Each row of the table is one of 8 oxygen-doped crystals, and the columns give its change in volume per atom, maximum gap near the Fermi level and substitution energy. The numbers were calculated in the unnamed plane-wave code with r2SCAN+D3(BJ).

```
crystal     crystal structure                     defect  change in volume (%)  max. gap near the Fermi level (eV)  substitution energy (eV)
LiF                 rock salt  O-doped, cell of 54 atoms                   0.5                                 8.6                      5.02
Ga3AlN4                  P3m1  O-doped, cell of 32 atoms                   1.2                                 2.5                     −0.29
Si2GeN4                  Imma  O-doped, cell of 28 atoms                   1.0                                 2.4                     −0.35
Sc2GaIn2N5                 Cm  O-doped, cell of 30 atoms                   0.7                                 2.1                     −1.62
InSbS                    C2/m  O-doped, cell of 36 atoms                  −0.9                                 1.1                     −0.87
ScN                  P6_3/mmc  O-doped, cell of 32 atoms                  −0.3                                 1.0                     −2.62
In2Ag2Se3S                 C2  O-doped, cell of 32 atoms                  −3.1                                 0.5                     −0.52
Cu2ZnSnS4                 I-4  O-doped, cell of 32 atoms                  −1.7                                 0.4                     −0.39
```

As a rule, the change in volume per atom is larger where the maximum gap near the Fermi level is larger. This is a tendency, not a strict law. O-doped LiF and O-doped Si2GeN4 go against this tendency. O-doped LiF has the larger maximum gap near the Fermi level of the two (8.6 eV against 2.4 eV), yet its change in volume per atom (0.5 %) is smaller than that of O-doped Si2GeN4 (1.0 %). The 3 crystals that contain sulfur have a mean maximum gap near the Fermi level of 0.7 eV. The others have a mean of 3.3 eV.

All defects are neutral, and their energies refer to atoms exchanged with the pure elements.